For 11 films with (110) faces that contain boron we calculated the work function, mean nearest-neighbour distance, surface energy and density of states near the Fermi level with PBEsol, using VASP 6.6.1. The results are collected in the table below.

```
crystal	crystal structure	film	work function (eV)	mean nearest-neighbour distance (Å)	surface energy (J/m²)	DOS within 0.2 eV of the Fermi level (states/eV per atom)
MnCoB4(110)	Pmm2	9.4 Å	5.26	1.824	2.650	0.4
FeNiB2(110)	Amm2	4.1 Å	5.40	1.882	2.315	0.7
CoNiB2(110)	Amm2	5.2 Å	5.40	1.920	2.157	0.4
FeNi3B2(110)	Fmm2	3.6 Å	4.66	1.936	2.654	0.9
Fe3NiB2(110)	Fmm2	3.6 Å	4.52	1.970	2.823	0.7
MnCoNi2B2(110)	Fmm2	5.4 Å	4.58	2.010	2.812	0.7
CoNiB(110)	Fmmm	5.3 Å	4.86	2.017	2.969	1.0
FeCoNi2B2(110)	Fmm2	7.2 Å	4.71	2.018	2.861	0.9
CoNi3B2(110)	Fmm2	7.2 Å	4.95	2.019	2.815	0.9
FeNiB(110)	Fmmm	5.3 Å	4.65	2.037	2.766	0.8
HfTaB2(110)	P4/mmm	4.7 Å	4.90	2.276	2.452	0.5
```

The highest surface energy in the table belongs to CoNiB(110), and the lowest surface energy belongs to CoNiB2(110). Sorting by density of states near the Fermi level and by surface energy gives broadly similar orders, since crystals with a higher density of states near the Fermi level tend to have a higher surface energy. When FeNi3B2(110) and Fe3NiB2(110) are compared, the tendency is reversed: FeNi3B2(110) has the higher density of states near the Fermi level, 0.9 states/eV per atom against 0.7 states/eV per atom, yet its surface energy is lower, 2.654 J/m² against 2.823 J/m².